Calculations with PET-OMat-S in UPET 0.3.1 provided the elastic constant C12, Poisson's ratio, Young's modulus and lattice parameter a of the 12 crystals with the fluorite structure listed here.

```
crystal	C12 (GPa)	Poisson's ratio	Young's modulus (GPa)	a (Å)
HfO2	91.2	0.2967	302	5.07
CuSn2	46.3	0.3852	45	6.50
SnO2	45.9	0.3841	122	5.15
LaH2	50.1	0.2823	80	5.65
RuGe2	109.8	0.4186	60	5.94
NiSi2	123.5	0.3728	108	5.43
CoCu2	102.9	0.4501	32	5.50
NiAs2	89.0	0.3764	89	5.88
ZrO2	93.9	0.3068	273	5.12
MnAl2	68.1	0.2925	109	5.91
NiCu2	108.6	0.4180	58	5.46
CoGe2	99.5	0.3451	120	5.65
```

Among these crystals, the Young's modulus is highest for HfO2, at 302 GPa, and lowest for CoCu2, at 32 GPa. As a tendency, the Young's modulus is lower for the crystals with a higher Poisson's ratio. SnO2 and LaH2 run against this tendency. The Poisson's ratio is 0.3841 for SnO2 and 0.2823 for LaH2, but the Young's modulus of SnO2, 122 GPa, is higher than that of LaH2, 80 GPa. With nearly equal Poisson's ratio, 0.2967 for HfO2 and 0.2925 for MnAl2, the two crystals still differ clearly in Young's modulus, 302 GPa compared with 109 GPa.